**Calculated maximum atomic spin moment and formation energy of crystals that contain cobalt**

The table below lists the maximum atomic spin moment and formation energy of 12 crystals that contain cobalt, calculated with PBEsol in VASP 6.6.1.

| crystal | max. spin moment of an atom (μB) | formation energy (eV/atom) |
|---|---|---|
| Hf2CoNi2PtSi4 (Cm) | 0.202 | -0.82 |
| Co3Pd3Si2Ge (P-6) | 0.535 | -0.48 |
| CoNi2PtB2 (Fmm2) | 0.807 | -0.25 |
| LaCoCuGe2 (I-4m2) | 0.815 | -0.56 |
| TiAlCoIr (Pmmm) | 0.823 | -0.72 |
| Fe3CoB4 (Pc) | 1.391 | -0.43 |
| La2CoSiO6 (P4/mmm) | 1.418 | -2.79 |
| Zr2InFeCo (Cmmm) | 1.531 | -0.31 |
| Th2Co17 (R-3m) | 1.554 | -0.11 |
| Co3Ni3Cu2 (P4mm) | 1.671 | 0.09 |
| FeCoPt2 (R3m) | 2.781 | -0.01 |
| FeCoPt6 (P4mm) | 3.173 | -0.11 |

Crystals with a higher formation energy tend to have a larger maximum atomic spin moment as well, although the relation is not strict. Not every pair follows the trend, however. Co3Pd3Si2Ge has a higher formation energy than La2CoSiO6, with -0.48 eV/atom compared with -2.79 eV/atom, but its maximum atomic spin moment of 0.535 μB is smaller than the 1.418 μB of La2CoSiO6. Averaged over the 4 crystals that contain iron, the maximum atomic spin moment is 2.219 μB. For the others, the average is 0.978 μB.

Whether all of these crystals can actually be prepared is not determined by the calculations, and several of them exist only on paper.